This table gives band gap and electron affinity for 9 films that contain arsenic. They were computed in GPAW 26.7.0 at the SCAN level. The crystal structures were relaxed beforehand with PBE.

| crystal | crystal structure | film | band gap (eV) | electron affinity (eV) |
|---|---|---|---|---|
| Al2Ga3As5(100) | Imm2 | 6.1 Å | 0.54 | 4.85 |
| Ga2AsP(100) | C2/m | 13.1 Å | 0.34 | 4.44 |
| InAs(110) | – | 13 Å, As at the surface | 0.66 | 4.39 |
| AlAs(110) | zinc blende | 18.2 Å | 1.25 | 4.34 |
| In3SbAs2(110) | – | 13 Å, Sb at the surface | 0.37 | 4.29 |
| GaIn2SbAs2(010) | Imm2 | 6.5 Å | 0.43 | 4.24 |
| Al2GaAs2P(010) | Imm2 | 18.0 Å | 1.32 | 4.20 |
| Al3GaAs3P(010) | Cm | 8.0 Å | 1.46 | 4.17 |
| Ga3AlAs4(010) | Cm | 10.2 Å | 1.53 | 3.89 |

A larger band gap is, as a rule, accompanied by a smaller electron affinity. The tendency does not hold for Al2Ga3As5(100) and In3SbAs2(110). Although the band gap of Al2Ga3As5(100), 0.54 eV, is larger than that of In3SbAs2(110), 0.37 eV, its electron affinity of 4.85 eV is larger than the 4.29 eV of In3SbAs2(110). InAs(110) and GaIn2SbAs2(010) also break the tendency: InAs(110) has the larger band gap (0.66 eV against 0.43 eV), yet its electron affinity is larger (4.39 eV against 4.24 eV).